Crystals that contain selenium: formation energy and minimum optical phonon frequency

The table lists the formation energy and minimum optical phonon frequency of 6 crystals that contain selenium, calculated with SOGGA in VASP. Mean atomic masses are given for reference and follow from the formulae.

| crystal | structure | formation energy (eV/atom) | mean atomic mass (u) | min. optical phonon at Γ (cm⁻¹) |
|---|---|---|---|---|
| In4SeC2S | I-4 | 0.2143 | 74.3 | 63 |
| ZnCu2GeSe4 | I-42m | -0.3074 | 72.6 | 58 |
| Mg2AlCuSe4 | I-42m | -0.8233 | 56.9 | 57 |
| MgZn2SeS2 | I-4m2 | -0.8964 | 49.7 | 71 |
| Zn2BeSeS2 | I-4m2 | -0.7632 | 47.1 | 72 |
| Al4SeC2S | I-4 | -0.4095 | 30.4 | 153 |

On the whole, the mean atomic mass falls as the minimum optical phonon frequency rises. Compare In4SeC2S with Mg2AlCuSe4: the minimum optical phonon frequency is 63 cm⁻¹ against 57 cm⁻¹, so higher for In4SeC2S, while the mean atomic mass of In4SeC2S is higher, 74.3 u against 56.9 u. Al4SeC2S has the highest minimum optical phonon frequency (153 cm⁻¹), while Mg2AlCuSe4 has the lowest minimum optical phonon frequency (57 cm⁻¹).